# Films that contain silicon and their calculated electron affinity, ionisation energy and minimum direct gap

We have now completed PBE+D3(BJ) calculations in VASP for 6 films that contain silicon, and the table below gives the resulting electron affinity, ionisation energy and minimum direct gap for each of them. All calculations start from structures that had previously been relaxed with LDA.

| crystal | crystal structure | film | electron affinity (eV) | ionisation energy (eV) | minimum direct gap (eV) |
|---|---|---|---|---|---|
| MgSiO3(11-20) | R-3 | 9.4 Å | 2.9 | 6.670 | 3.8 |
| Si2GeN4(010) | P2_1/m | 7.4 Å | 4.7 | 5.751 | 1.1 |
| SiC(110) | zinc blende | 7.7 Å, H-capped | 3.1 | 5.124 | 2.2 |
| SiGe2C(11-20) | R3m | 3.5 Å | 4.1 | 4.843 | 1.0 |
| SiGe3(10-10) | P6_3mc | 3.4 Å, H-capped | 3.1 | 4.842 | 1.8 |
| SiGeSn2(11-20) | R3m | 8.4 Å, H-capped | 3.7 | 4.479 | 1.0 |

The ionisation energy ranges from 4.479 eV for SiGeSn2(11-20) up to 6.670 eV for MgSiO3(11-20). Looking across the table, the minimum direct gap and the ionisation energy mostly move together, so that a larger minimum direct gap usually comes with a higher ionisation energy. The comparison between SiC(110) and Si2GeN4(010) runs the other way. Although the minimum direct gap of SiC(110) is larger, at 2.2 eV against 1.1 eV, its ionisation energy is lower, at 5.124 eV against 5.751 eV.